I ran r2SCAN calculations in VASP 6.6.1 for 8 crystals that contain sulfur, and the table collects their band gap and net spin moment per atom. Before these calculations, the structures had been relaxed with PBEsol.

\begin{tabular}{lrr}
\hline
crystal & band gap (eV) & net moment per atom (μB) \\
\hline
CuH2SO5 (P-1) & 1.49 & 0.111 \\
KCrSb2S7 (C2) & 1.19 & 0.273 \\
CrAuS2 (R-3m) & 0.99 & 0.000 \\
FeAg2SnS4 (Fmm2) & 0.35 & 0.000 \\
MnIn2AgS4 (I-42m) & 0.00 & 0.541 \\
Ti2FeSeS2 (C2) & 0.00 & 0.000 \\
Cr3Ag2TeS6 (P-62m) & 0.00 & 0.167 \\
Ti4FeS8 (F-43m) & 0.00 & 0.177 \\
\hline
\end{tabular}

Mean band gap: 0.12 eV for the 3 crystals that contain iron, 0.73 eV for all others. I see no clear relation between net spin moment per atom and band gap in this table.